**Survey of elastic constant C13 and basal-plane product of resistivity and mean free path across crystals that contain carbon**

We consider 12 crystals that contain carbon. Their elastic constant C13 and basal-plane product of resistivity and mean free path were computed in the unnamed plane-wave code at the PBEsol level and are listed below.

```
crystal           C13 (GPa)  basal-plane product of resistivity and mean free path (×10⁻¹⁶ Ω m²)
TaMoCN (R3m)          203.9                                                                 7.12
NbWC (R3m)            191.4                                                                 7.98
Hf2NbCN2 (P3m1)       187.3                                                                 8.05
TaNbC2 (P-4m2)        182.2                                                                 9.93
MoC (WC type)         178.3                                                                15.16
Zr2TaC2N (P-3m1)      178.1                                                                 9.92
Zr2MoC2N (P3m1)       177.0                                                                14.26
Hf2CO (R-3m)          145.8                                                                 9.48
TaAlCN (P3m1)         130.3                                                                15.56
V2GaC (R3m)           116.2                                                                 9.50
TiAlCN (R3m)          108.9                                                                76.28
Hf2TiC3 (I4/mmm)      105.6                                                                30.45
```

The elastic constant C13 reaches its maximum for TaMoCN and its minimum for Hf2TiC3. The two values are 203.9 GPa and 105.6 GPa. The basal-plane product of resistivity and mean free path and the elastic constant C13 tend to move in opposite directions. Where the basal-plane product of resistivity and mean free path is larger, the elastic constant C13 is mostly lower. Compare MoC and V2GaC. The basal-plane product of resistivity and mean free path of MoC is larger, at 15.16 ×10⁻¹⁶ Ω m² against 9.50 ×10⁻¹⁶ Ω m². Yet its elastic constant C13 is higher: 178.3 GPa against 116.2 GPa. Another exception appears when TaNbC2 is compared with Hf2CO. TaNbC2 has a larger basal-plane product of resistivity and mean free path (9.93 ×10⁻¹⁶ Ω m² against 9.48 ×10⁻¹⁶ Ω m²). Its elastic constant C13 is still higher (182.2 GPa against 145.8 GPa). Consider the 3 crystals that contain niobium. Their mean elastic constant C13 is 187.0 GPa. The remaining crystals average 149.3 GPa.